This entry records lattice parameter c and Young's modulus for 9 crystals of the NiAs type. None of the values are measured: each comes from a SevenNet-0 calculation in SevenNet 0.13.0.

```
crystal   c (Å)  Young's modulus (GPa)
FePd     8.5415                  126.4
LaAs     7.6183                   66.5
ScTe     6.9997                   63.6
GaAs     6.4678                   15.7
PdTe     5.9691                   19.2
WN       5.8287                  356.4
RhTe     5.6978                   65.9
TaC      5.6491                  330.1
NiTe     5.2692                   34.0
```

Lattice parameter c and Young's modulus do not appear to be connected in any clear way across these crystals. For lattice parameter c, the extremes are FePd at 8.5415 Å and NiTe at 5.2692 Å, the former being the largest and the latter the smallest in the set. Although the lattice parameter c of RhTe (5.6978 Å) is close to that of TaC (5.6491 Å), the Young's modulus is quite different, 65.9 GPa for RhTe and 330.1 GPa for TaC.